## Maximum shift of a host atom, density of states near the Fermi level and outward shift of the neighbours across point defects in crystals that contain tungsten

The table holds calculated maximum shift of a host atom, density of states near the Fermi level and outward shift of the neighbours for 15 point defects in crystals that contain tungsten. All runs used PBEsol in Quantum ESPRESSO.

| crystal | crystal structure | defect | max. shift of a host atom (Å) | DOS within 0.4 eV of the Fermi level (states/eV per atom) | mean outward shift of neighbours (Å) |
|---|---|---|---|---|---|
| W3Mo2N5 | P-6m2 | W vacancy (site 2 of 2), cell of 39 atoms | 0.150 | 0.460 | 0.027 |
| TaWMo2N4 | P3m1 | N vacancy (next to 1 Mo and 3 Ta), cell of 31 atoms | 0.208 | 0.606 | −0.094 |
| TiWBSe | P-6m2 | Ti vacancy, cell of 31 atoms | 0.108 | 0.364 | −0.076 |
| WMo5 | P4/mmm | Mo vacancy (site 2 of 3), cell of 23 atoms | 0.036 | 0.687 | −0.022 |
| AgW3 | Cu3Au type | W-on-Ag antisite, cell of 32 atoms | 0.016 | 0.663 | 0.016 |
| Ru3WO8 | Pmmm | Ru vacancy (site 1 of 3), cell of 23 atoms | 0.276 | 0.538 | 0.224 |
| WMoSi4 | C2/m | W vacancy, cell of 35 atoms | 0.083 | 0.130 | −0.048 |
| W2Ge3 | I4/mmm | W vacancy, cell of 24 atoms | 0.119 | 0.552 | −0.008 |
| WMo2Ge6 | C2/m | Mo-on-Ge antisite (next to 5 Ge and 5 Mo), cell of 27 atoms | 0.098 | 0.348 | −0.020 |
| CuW | P4/mmm | W vacancy, −3% biaxial strain in the (001) plane, cell of 31 atoms | 0.119 | 0.660 | −0.041 |
| Zr3W2Si3 | P6_3/mcm | Zr-on-W antisite, cell of 32 atoms | 0.072 | 0.546 | 0.052 |
| TaWN2 | Pmm2 | W vacancy, cell of 31 atoms | 0.076 | 0.233 | 0.060 |
| TiTaWN3 | P3m1 | N vacancy (next to 3 Ta and 3 W), cell of 23 atoms | 0.030 | 0.473 | −0.007 |
| RuWO4 | Cmmm | O vacancy (next to 2 Ru and 1 W), cell of 23 atoms | 0.087 | 0.482 | −0.028 |
| WMoN2 | P3m1 | Mo vacancy (site 1 of 2), cell of 31 atoms | 0.167 | 0.369 | 0.018 |

There is no evident trend connecting the outward shift of the neighbours with the density of states near the Fermi level in these data.